Below are the change in volume per atom and distance to the site's neighbours of 10 point defects in crystals that contain oxygen. All values come from PBEsol calculations run in GPAW 26.7.0.

\begin{tabular}{lrrrr}
\hline
crystal & crystal structure & defect & change in volume (\%) & mean distance to neighbours (Å) \\
\hline
VPO5 & C2/m & Sn-doped, cell of 28 atoms & 9.52 & 1.954 \\
Mg2Ti3O8 & P6\_3mc & Bi-doped, cell of 26 atoms & 5.92 & 2.160 \\
Cd4SiGeO8 & P3m1 & 12.5\% F & 4.56 & 1.663 \\
CuO & P4\_2/mmc & As-doped, cell of 32 atoms & 4.19 & 2.250 \\
ZnCdO2 & P3m1 & Cl-doped, cell of 36 atoms & 3.63 & 2.533 \\
Y4ZnP4O & P-43m & Cl-doped, cell of 40 atoms & 2.05 & 2.504 \\
YNbO4 & P2/c & Mo-doped, cell of 24 atoms & -0.13 & 1.885 \\
PdSeO4 & C2/c & 25\% Ag & -0.49 & 2.147 \\
Ba2ZrHfO6 & P4/mmm & Ni-doped, cell of 40 atoms & -2.79 & 1.966 \\
HfSiO4 & F-43m & B-doped, cell of 24 atoms & -3.86 & 1.461 \\
\hline
\end{tabular}

Sn-doped VPO5 has the largest change in volume per atom, 9.52 %, while B-doped HfSiO4 has the smallest, -3.86 %. Within this table, the distance to the site's neighbours does not follow the change in volume per atom in any clear way.